**Calculated mean nearest-neighbour distance and formation energy of crystals that contain arsenic**

Listed below are the mean nearest-neighbour distance and formation energy of 10 crystals that contain arsenic. All values are calculated, with PBE as the method and VASP as the program.

```
crystal      structure  mean nearest-neighbour distance (Å)  formation energy (eV/atom)
Ba4MgZnAs4        I222                               2.9273                       -0.99
Mg2CdAs2         P-4m2                               2.7141                       -0.36
AlIn3As4          Amm2                               2.5810                       -0.28
AlGa3Sb2As2       Pmm2                               2.5631                       -0.24
AlIn4As2P3         R3m                               2.5388                       -0.28
Al3InAs2P2          Pm                               2.4469                       -0.44
NiAs            Cmc2_1                               2.4269                       -0.29
ZnGeAsN           P3m1                               2.1439                        0.32
B3SbAs2             Cm                               2.1113                        0.16
B3AsN2            Imm2                               1.6681                       -0.21
```

On the whole, formation energy and mean nearest-neighbour distance move in opposite directions across the table, although individual crystals depart from this. One departure from the trend concerns AlIn3As4 and Al3InAs2P2. With a formation energy of -0.28 eV/atom, AlIn3As4 lies above Al3InAs2P2 at -0.44 eV/atom, but its mean nearest-neighbour distance, 2.5810 Å, is larger than that of Al3InAs2P2, 2.4469 Å. Among all entries, the formation energy is highest for ZnGeAsN, with 0.32 eV/atom, and lowest for Ba4MgZnAs4, with -0.99 eV/atom.